## Results for crystals that contain arsenic: band gaps

Using Quantum ESPRESSO at the PBEsol level, we calculated the band gaps of 9 crystals that contain arsenic. The results are tabulated below. Structural relaxation was carried out separately, using PBE, before the properties were calculated. Unlike the other columns, the mean atomic mass requires no calculation, as it is fixed by the formula.

| crystal | band gap (eV) | mean atomic mass (u) |
|---|---|---|
| Ge3As4 (Fd-3m) | 0.00 | 74 |
| TaAsO5 (P4/nmm) | 3.45 | 48 |
| Al6GaInB4As12 (P1) | 0.44 | 54 |
| GaIn2As3 (P6_3mc) | 0.00 | 87 |
| Al4SbAs2N (Pm) | 0.00 | 49 |
| Al5Ga2As5P2 (R3m) | 1.05 | 51 |
| Al5As3P2 (R3m) | 1.28 | 42 |
| Al6SbAs4P (Cm) | 1.17 | 51 |
| AlIn5Sb4As2 (P3m1) | 0.00 | 103 |

Averaged over the 3 crystals that contain indium, the band gap is 0.15 eV. The remaining crystals average 1.16 eV. Crystals with a larger band gap generally have a lower mean atomic mass, although the trend is not without exceptions. Compare Al6GaInB4As12 with Al4SbAs2N: the former has the larger band gap, at 0.44 eV against 0.00 eV, but its mean atomic mass of 54 u is higher than the 49 u of Al4SbAs2N.